# Minimum direct gap and density of crystals that contain silicon

This table covers 10 crystals that contain silicon. It shows the minimum direct gap and density of each. The values were computed with LDA, using VASP.

| crystal | structure | minimum direct gap (eV) | density (g/cm³) |
|---|---|---|---|
| Sr2Si | Pnma | 0.158 | 3.65 |
| SiGe | Pm | 0.393 | 3.96 |
| Si3Ge5 | P-43m | 0.421 | 4.33 |
| SiGe | Pmna | 0.450 | 3.96 |
| Si5Ge3 | P3m1 | 0.526 | 3.58 |
| MgCu2SiSe3S | Cm | 1.062 | 4.61 |
| TiSiC2 | P6_3mc | 1.129 | 3.65 |
| Si5Ge | P3m1 | 1.377 | 2.91 |
| TiSi4C5 | R3m | 1.504 | 3.43 |
| SiO2 | C2 | 5.679 | 1.96 |

Crystals with a higher density mostly have a smaller minimum direct gap. This is a tendency, not a strict rule. MgCu2SiSe3S and Sr2Si go against this tendency. MgCu2SiSe3S has the higher density, 4.61 g/cm³ against 3.65 g/cm³. Yet its minimum direct gap is larger, 1.062 eV against 0.158 eV. MgCu2SiSe3S has the highest density in the table, at 4.61 g/cm³. SiO2 has the lowest, at 1.96 g/cm³.

With LDA, calculated volumes are usually slightly too small. This makes the densities slightly too high.